Worked example: volume per atom and formation energy of crystals that contain oxygen

For this exercise we take 10 crystals that contain oxygen and tabulate their volume per atom and formation energy, values that were calculated with SevenNet-0 using SevenNet. The mean atomic mass is simply obtained from the formula of each crystal, not from the calculations.

```
crystal,structure,volume per atom (Å³),formation energy (eV/atom),mean atomic mass (u)
La3LuO6,P3m1,15.6,-3.4738,68.8
ZrHfO4,P4/mmm,11.1,-3.4093,55.6
Sr4Hf3NbO12,P-1,13.8,-3.2481,58.5
ScGaO3,R3c,11.0,-2.6895,32.5
La2AlBiO6,P4/mmm,14.4,-2.3885,61.0
HfTi2NbPb4O12,Amm2,13.7,-2.3231,69.4
Ta2PdO6,P-42_1m,12.3,-2.2530,62.7
NbGaO4,I-4m2,12.7,-2.2014,37.8
ZnCu5O6,P-3m1,9.7,-0.5765,39.9
AgHgO,half-Heusler,17.0,0.0874,108.2
```

Of all the crystals in the table, AgHgO has the largest volume per atom, 17.0 Å³, and ZnCu5O6 the smallest, 9.7 Å³. As a rule, though not without exceptions, a larger volume per atom goes together with a higher mean atomic mass in this table. Sr4Hf3NbO12 and Ta2PdO6 go against this tendency. Sr4Hf3NbO12 has the larger volume per atom (13.8 Å³ against 12.3 Å³), yet its mean atomic mass is lower: 58.5 u against 62.7 u.